Using VASP at the revTPSS level, we obtain the mean nearest-neighbour distance, formation energy and density for 17 crystals that contain tellurium. The table below summarizes them. We derive the mean atomic mass from the formula alone, not from the calculations.

| crystal | mean nearest-neighbour distance (Å) | formation energy (eV/atom) | mean atomic mass (u) | density (g/cm³) |
|---|---|---|---|---|
| Li2TiTeO6 (R3) | 1.93 | -2.032 | 29 | 4.75 |
| Mg2TeS (Cm) | 2.55 | -1.150 | 52 | 3.10 |
| Be4Te3Se (P-43m) | 2.34 | -0.451 | 62 | 4.89 |
| Ge4TeSe2S (P4/mmm) | 2.75 | -0.176 | 76 | 5.59 |
| GeSnTeS (R3m) | 2.80 | -0.271 | 88 | 5.67 |
| ZrTe (Pnma) | 2.87 | -0.983 | 109 | 7.55 |
| ZrTe (NiAs type) | 2.91 | -0.972 | 109 | 7.76 |
| ZrTe (rock salt) | 2.91 | -0.576 | 109 | 7.36 |
| Cd4Te3Se (P-43m) | 2.75 | -0.397 | 114 | 5.62 |
| CdTe (wurtzite) | 2.84 | -0.358 | 120 | 5.66 |
| SnPbTeS (P4/mmm) | 3.07 | -0.326 | 121 | 6.81 |
| CdPbTeSe (R3m) | 2.97 | -0.416 | 132 | 7.75 |
| Pb4TeSeS2 (P2/m) | 3.01 | -0.506 | 137 | 7.92 |
| Hg2TeSe (P3m1) | 2.73 | -0.109 | 152 | 7.69 |
| SnPb4Te4Se (R3m) | 3.17 | -0.409 | 154 | 7.84 |
| HgPb4Te4Se (R3m) | 3.12 | -0.322 | 162 | 8.46 |
| PbTe (NiAs type) | 3.27 | -0.353 | 167 | 7.96 |

Crystals with a higher density mostly have a higher mean atomic mass as well. Compare ZrTe (NiAs type) with SnPbTeS. The density of ZrTe (NiAs type) is higher (7.76 g/cm³ against 6.81 g/cm³), while its mean atomic mass is lower (109 u against 121 u). Although the atoms of SnPbTeS weigh more than those of ZrTe (NiAs type), SnPbTeS has the lower density. Its atoms occupy more space, 29.6 Å³ against 23.4 Å³, and this outweighs their greater mass. HgPb4Te4Se shows the highest density in the table (8.46 g/cm³), while Mg2TeS shows the lowest (3.10 g/cm³). The 6 crystals that contain lead have a mean density of 7.79 g/cm³, the others one of 5.97 g/cm³.